Values of effective hole mass and minimum direct gap in crystals that contain sulfur

For 9 crystals that contain sulfur, we calculated the effective hole mass and minimum direct gap with TASK, using GPAW 26.7.0. The results are collected in the table below. The crystal structures had been relaxed with rev-vdW-DF2 before these calculations. The mean atomic mass in the table is not a calculated quantity. It follows directly from the chemical formula.

```
crystal     structure  hole mass (mₑ)  mean atomic mass (u)  minimum direct gap (eV)
Sn2SbS2Br3     Cmc2_1            1.55                 82.88                      1.7
WMo3S8          P-6m2            0.73                 60.68                      1.7
Ge2SeS         P2_1/m            0.59                 64.07                      1.7
Ge2SeS         Pmn2_1            0.30                 64.07                      1.6
Sn2SeS         P2_1/m            0.27                 87.11                      1.6
Pb2SeS         P4/nmm            0.17                131.36                      1.3
InGe2BiS5        P3m1            0.43                 69.93                      1.3
Ge4TeSe2S          Pm            0.32                 76.02                      1.2
Pb4TeSeS2        Pmm2            0.20                137.44                      1.0
```

The minimum direct gap and the effective hole mass largely go together in this set: a larger minimum direct gap usually comes with a larger effective hole mass. One exception is given by Ge2SeS (Pmn2_1) and InGe2BiS5: the minimum direct gap is larger for Ge2SeS (Pmn2_1) (1.6 eV) than for InGe2BiS5 (1.3 eV), while the effective hole mass is smaller for Ge2SeS (Pmn2_1) (0.30 mₑ) than for InGe2BiS5 (0.43 mₑ). Looking at the effective hole mass, the largest value belongs to Sn2SbS2Br3 (1.55 mₑ) and the smallest to Pb2SeS (0.17 mₑ). Calculations of this kind do not tell us whether all of these crystals can be made, and some of them exist only on paper.